# Calculated net spin moments per atom of crystals that contain copper

For 14 crystals that contain copper, the net spin moments per atom have been calculated with LDA, using VASP 6.6.1. The results are collected in the table below. Prior to these calculations, the crystal structures had been relaxed with PBE. The column for mean atomic mass requires no calculation, since it is determined by the formula.

| crystal | structure | mean atomic mass (u) | net moment per atom (μB) |
|---|---|---|---|
| Ti2Al2Cu3Ag | Pm | 56 | 0.0 |
| VAlCu4O8 | P2/m | 33 | 0.0 |
| NiCuAgPd | Cm | 84 | 0.1 |
| NiCu | C2/m | 61 | 0.1 |
| CeZnCu | Imm2 | 90 | 0.1 |
| ZnCuO2 | P-4m2 | 40 | 0.2 |
| Co2Cu4PtRu | P4mm | 84 | 0.2 |
| Co3Cu3Sn2 | R-3m | 76 | 0.3 |
| CuRh2 | I4/mcm | 90 | 0.4 |
| Co2NiCu4Pt | P4mm | 78 | 0.5 |
| CoNi2Cu | F-43m | 60 | 0.6 |
| CoCu | C2/m | 61 | 0.7 |
| Co2Cu | I4/mcm | 60 | 1.1 |
| Mn6Cu2CO | P4/mmm | 48 | 1.7 |

The data do not show any evident connection between the mean atomic mass and the net spin moment per atom. For NiCu and Co2Cu, the mean atomic masses agree closely, at 61 u and 60 u, whereas the net spin moments per atom, 0.1 μB and 1.1 μB, are clearly distinct.